The table gives calculated volume per atom and density for 14 crystals of space group Pmma. The calculations were done in SevenNet at the SevenNet-l3i5 level.

```
crystal    volume per atom (Å³)  density (g/cm³)
Sr2SiGeO6                  10.8             5.74
Co2SiGe                    12.0             7.53
LaTiNO2                    12.5             6.17
HfTiO4                     12.9             6.21
LaHfNO2                    14.3             8.43
LaZrNO2                    14.8             6.19
TaNbP2                     16.1             8.66
TiAu                       17.1            11.87
NbAg                       17.7             9.42
YScAl4                     19.3             3.46
CaScAl4                    19.8             2.70
CuAuSn2                    21.6             9.58
SiGeSn                     25.8             4.71
GeSn                       29.2             5.43
```

GeSn comes out with the largest volume per atom in the table, 29.2 Å³, while Sr2SiGeO6 has the smallest, 10.8 Å³. For these crystals, the density does not follow the volume per atom in any obvious way. The mean atomic mass in u divided by the volume per atom in Å³, times 1.6605, gives the density in g/cm³. For the 3 crystals in the table that contain tin, the mean volume per atom comes to 25.5 Å³. For all the others it is 15.2 Å³. Along LaTiNO2 12.5 Å³, LaZrNO2 14.8 Å³, LaHfNO2 14.3 Å³, where one element moves down its group of the periodic table, the volume per atom changes direction rather than rising or falling throughout.